## Density, formation energy and lattice parameter a of crystals of space group I4/mcm that contain iridium from calculation

Using UPET 0.3.1 with PET-OMat-S, we calculated the density, formation energy and lattice parameter a of 6 crystals of space group I4/mcm that contain iridium, and the results are collected in the table. Mean atomic mass is not a calculated result but follows from the chemical formula.

```
crystal  density (g/cm³)  formation energy (eV/atom)  mean atomic mass (u)   a (Å)
Ni2Ir             12.717                        0.37                 103.2  5.6446
Co2Ir             12.637                        0.37                 103.4  5.6864
IrRu2             14.403                        0.36                 131.5  5.9369
CuIr2             17.837                        0.40                 149.3  6.1632
Ta2Ir             17.376                       -0.43                 184.7  6.3468
Zr2Ir             10.125                       -0.70                 124.9  6.5470
```

Among all entries, Zr2Ir shows the largest lattice parameter a (6.5470 Å) and Ni2Ir the smallest (5.6446 Å). In general, a larger lattice parameter a goes with a higher mean atomic mass in this table. Consider Zr2Ir and CuIr2. Although the lattice parameter a of Zr2Ir is larger (6.5470 Å against 6.1632 Å), its mean atomic mass is lower: 124.9 u against 149.3 u.